We calculated the minimum direct gaps of 13 crystals of two elements using GLLB-SC as implemented in GPAW, and the results are collected in the following table. Structural relaxation preceded these calculations and was done with PBEsol. Unlike the other columns, the mean atomic mass was obtained from the formula rather than from the calculations.

\begin{tabular}{lrrr}
\hline
crystal & structure & minimum direct gap (eV) & mean atomic mass (u) \\
\hline
Si9Sn & Imm2 & 0.572 & 37.15 \\
GaN & zinc blende & 2.996 & 41.87 \\
CaCl2 & fluorite & 8.456 & 36.99 \\
CaF2 & Pnma & 13.446 & 26.02 \\
Al2O3 & R3m & 7.322 & 20.39 \\
GeC & P6\_3mc & 4.193 & 42.32 \\
GaCl2 & Pnna & 5.080 & 46.87 \\
K2S & P6\_3/mmc & 5.515 & 36.75 \\
ZrSe2 & P2\_1/c & 1.224 & 83.06 \\
SiGe3 & R3m & 0.707 & 61.49 \\
HgTe & P3\_121 & 0.838 & 164.09 \\
MgO & Pm-3n & 6.395 & 20.15 \\
SbO2 & C2/c & 3.676 & 51.25 \\
\hline
\end{tabular}

The largest minimum direct gap in the table is found for CaF2, at 13.446 eV, and the smallest for Si9Sn, at 0.572 eV. The mean atomic mass tends to decrease as the minimum direct gap increases, so that crystals whose minimum direct gap is larger mostly show a lower mean atomic mass. For SbO2 and Si9Sn the tendency does not hold. With 3.676 eV, the minimum direct gap of SbO2 is larger than the 0.572 eV of Si9Sn, yet its mean atomic mass, 51.25 u, is higher than 37.15 u. Another case of this kind is CaCl2, whose minimum direct gap of 8.456 eV exceeds the 6.395 eV of MgO, yet whose mean atomic mass of 36.99 u is higher than the corresponding 20.15 u.